Results for films that contain indium: surface energy and mean nearest-neighbour distance

The table lists the surface energy and mean nearest-neighbour distance of 7 films that contain indium, calculated with PET-OMat-S in UPET.

| crystal | crystal structure | film | surface energy (J/m²) | mean nearest-neighbour distance (Å) |
|---|---|---|---|---|
| In3As2P(11-20) | P3m1 | 8.5 Å | 0.47 | 2.61 |
| InP(110) | zinc blende | 12.6 Å | 0.58 | 2.56 |
| InNi2Sb(010) | Pmn2_1 | 18.3 Å | 1.01 | 2.56 |
| InN(10-10) | wurtzite | 15.5 Å | 1.20 | 2.15 |
| MnInCu4(10-10) | P6_3mc | 8.4 Å | 1.22 | 2.55 |
| Ga2InN3(100) | Cmc2_1 | 9.9 Å | 1.51 | 1.95 |
| Al3InN4(11-20) | P3m1 | 6.4 Å | 1.64 | 1.87 |

The largest mean nearest-neighbour distance in the table is found for In3As2P(11-20) (2.61 Å), the smallest for Al3InN4(11-20) (1.87 Å). The mean nearest-neighbour distance and the surface energy largely run in opposite directions: the higher the surface energy, the smaller the mean nearest-neighbour distance in most cases. Against this tendency, the mean nearest-neighbour distance of MnInCu4(10-10) (2.55 Å) is larger than that of InN(10-10) (2.15 Å), even though the surface energy of MnInCu4(10-10) (1.22 J/m²) is higher than that of InN(10-10) (1.20 J/m²).